Each of the 10 films that contain germanium in the table has its mean nearest-neighbour distance, surface energy, density of states near the Fermi level and work function from a calculation with r2SCAN+rVV10, run in the unnamed plane-wave code.

| crystal | crystal structure | film | mean nearest-neighbour distance (Å) | surface energy (J/m²) | DOS within 0.2 eV of the Fermi level (states/eV per atom) | work function (eV) |
|---|---|---|---|---|---|---|
| ZrFe6Ge4(0001) | R-3m | 19.7 Å | 2.526 | 1.791 | 0.46 | 5.2 |
| NiPtSiGe(010) | P2_1/m | 7.1 Å | 2.306 | 1.847 | 0.51 | 4.9 |
| Pt2SiGe(010) | P2_1/m | 7.3 Å | 2.392 | 1.663 | 0.35 | 4.9 |
| HfTiSi2Ge2(110) | F222 | 6.4 Å | 2.501 | 1.789 | 0.41 | 4.8 |
| NiPdSiGe(001) | P2_1/m | 12.0 Å | 2.338 | 1.622 | 0.36 | 4.7 |
| NiGe(100) | Pnma | 5.3 Å | 2.323 | 2.022 | 0.58 | 4.7 |
| Cu3Ge(10-11) | P6_3/mmc | 12.2 Å | 2.483 | 1.619 | 0.30 | 4.6 |
| YRh2Ge2(100) | I4/mmm | 6.1 Å | 2.533 | 2.010 | 0.54 | 4.3 |
| MoGeO2(11-20) | R-3m | 8.4 Å | 2.045 | 1.333 | 0.28 | 3.8 |
| Th2SiGe(010) | Pmc2_1 | 17.6 Å | 2.880 | 1.714 | 0.71 | 3.4 |

Crystals with a higher density of states near the Fermi level mostly have a higher surface energy as well. Th2SiGe(010) and NiPtSiGe(010) go against the tendency. With 0.71 states/eV per atom against 0.51 states/eV per atom, the density of states near the Fermi level of Th2SiGe(010) is higher, while its surface energy, 1.714 J/m², is lower than that of NiPtSiGe(010), 1.847 J/m². Th2SiGe(010) has the highest density of states near the Fermi level in the table, 0.71 states/eV per atom, and MoGeO2(11-20) has the lowest, at 0.28 states/eV per atom.